### Calculated mean nearest-neighbour distance, energy above the bulk and layer spacing of sheets that contain tin

The table lists mean nearest-neighbour distance, energy above the bulk and layer spacing for 12 sheets that contain tin, calculated with MACE-MPA-0+D3(BJ) in MACE.

| crystal | form | mean nearest-neighbour distance (Å) | energy above the bulk (J/m²) | layer spacing (Å) |
|---|---|---|---|---|
| SnPbO2 | 3 layers | 2.28 | 0.478 | 5.3766 |
| Sn4Se3S5 | 2 layers | 2.61 | 0.370 | 5.7991 |
| GeSnSb4Te8 | 2 layers | 2.97 | 0.490 | 13.7180 |
| ZnSnTe2 | 3 layers | 2.70 | 0.379 | 8.0689 |
| Sn3Se2S4 | 2 layers | 2.60 | 0.364 | 5.7246 |
| HfSn2S6 | 2 layers | 2.56 | 0.385 | 5.5727 |
| HfSn3S8 | 2 layers | 2.56 | 0.395 | 5.6155 |
| GeSn2Se6 | 2 layers | 2.64 | 0.382 | 5.9669 |
| HfSnSe2S2 | 2 layers | 2.60 | 0.417 | 5.8386 |
| GeSnS4 | 3 layers | 2.27 | 0.355 | 5.3980 |
| Sn4Se5S3 | 2 layers | 2.64 | 0.370 | 5.9152 |
| Pt2SnSe3S3 | 2 layers | 2.45 | 0.573 | 5.5842 |

The highest energy above the bulk belongs to Pt2SnSe3S3 (0.573 J/m²), the lowest to GeSnS4 (0.355 J/m²). No clear link between the energy above the bulk and the mean nearest-neighbour distance appears here.